## Volume per atom, formation energy and elastic constant C13 across crystals that contain gold

Below you'll find volume per atom, formation energy and elastic constant C13 for 14 crystals that contain gold. These are calculated values. I used UPET with PET-OMat-S.

| crystal | structure | volume per atom (Å³) | formation energy (eV/atom) | C13 (GPa) |
|---|---|---|---|---|
| AuSn | NiAs type | 23.9 | -0.2095 | 50 |
| AuPb | NiAs type | 26.6 | -0.0914 | 61 |
| MnZn2Au | P4/mmm | 14.9 | -0.0899 | 88 |
| LiMnBe3Au3 | R3 | 13.4 | -0.1222 | 63 |
| Zn3Ni3AuPt | P-4m2 | 13.4 | -0.2214 | 137 |
| In2Co2Au | P3m1 | 17.3 | 0.0902 | 56 |
| Cu2AgAuSn2 | I4mm | 18.7 | -0.0385 | 71 |
| Mn2NiAu | P4/mmm | 14.3 | -0.0343 | 142 |
| CrAuSe2 | P-3m1 | 20.0 | -0.1554 | 66 |
| Ag2AuSn | P3m1 | 20.1 | 0.0347 | 62 |
| Ca2AgAuSb4 | P-4m2 | 25.5 | -0.5089 | 35 |
| MnBe3CdAu3 | R3 | 14.5 | -0.0053 | 75 |
| In4AgAu | P4/mmm | 25.2 | -0.1503 | 36 |
| InAu4Sn2Sb | I4/mmm | 23.9 | -0.1251 | 33 |

Of all these crystals, Mn2NiAu has the highest elastic constant C13 and InAu4Sn2Sb the lowest. The values are 142 GPa and 33 GPa. If you sort by volume per atom, the elastic constant C13 mostly drops as you go. A larger volume per atom tends to mean a lower elastic constant C13. InAu4Sn2Sb and AuPb are a counterexample. With 26.6 Å³ against 23.9 Å³, AuPb has the larger volume per atom. But its elastic constant C13 is higher: 61 GPa, against 33 GPa for InAu4Sn2Sb. A similar volume per atom doesn't mean a similar elastic constant C13. Mn2NiAu has 14.3 Å³ and MnBe3CdAu3 has 14.5 Å³, yet their elastic constants C13 are 142 GPa and 75 GPa.